For 6 crystals of the Cu3Au type that contain silver, the table gives the elastic constant C44, transverse speed of sound, Drude plasma energy and volume per atom. These are calculated values, obtained with PBE in VASP.

```
crystal  C44 (GPa)  transverse speed of sound (km/s)  Drude plasma energy (eV)  volume per atom (Å³)
MgAg3           42                               1.8                       8.7                 18.01
Ag3Pt           51                               1.7                       6.8                 17.07
InAg3           35                               1.5                       8.2                 19.00
Ag3Au           41                               1.5                       8.2                 17.79
Ag3Sn           25                               1.5                       7.8                 19.40
AgPt3           82                               1.9                       6.4                 15.95
```

Of all entries, Ag3Sn has the largest volume per atom (19.40 Å³) and AgPt3 has the smallest volume per atom (15.95 Å³). Looking down the table, you will see that a smaller volume per atom mostly comes with a higher elastic constant C44, although not in every case. There are exceptions, MgAg3 among them. Its elastic constant C44 (42 GPa) is higher than that of Ag3Au (41 GPa), while its volume per atom (18.01 Å³) is larger than that of Ag3Au (17.79 Å³).

PBE usually gives volumes slightly larger than measured, and so densities slightly too low.